We ran PBE calculations in VASP 6.6.1 for 10 crystals of space group R-3m. The table shows the resulting band gap, density of states near the Fermi level and longitudinal speed of sound. The mean atomic mass is not a calculated result. It follows from the formula.

```
crystal  mean atomic mass (u)  band gap (eV)  DOS within 0.2 eV of the Fermi level (states/eV per atom)  longitudinal speed of sound (km/s)
AlIn                       71          0.000                                                      0.466                                 3.2
Sb                        122          0.000                                                      0.063                                 3.2
AgAu                      152          0.000                                                      0.280                                 3.2
AlGa                       48          0.000                                                      0.416                                 4.1
TaMoSi2                    83          0.000                                                      0.911                                 5.1
ZrTaSi2                    82          0.000                                                      0.583                                 5.3
GeSnN2                     55          0.000                                                      0.282                                 5.8
AlRh                       65          0.000                                                      0.744                                 5.9
Al2AsP                     40          0.000                                                      0.327                                 6.4
MgAl                       26          0.000                                                      0.415                                 6.4
```

Crystals with a higher mean atomic mass tend to have a lower longitudinal speed of sound. The trend is not strict. For TaMoSi2 the mean atomic mass is 83 u, for AlIn it is 71 u. So TaMoSi2 has the higher mean atomic mass. But the longitudinal speed of sound of TaMoSi2 (5.1 km/s) is higher than that of AlIn (3.2 km/s).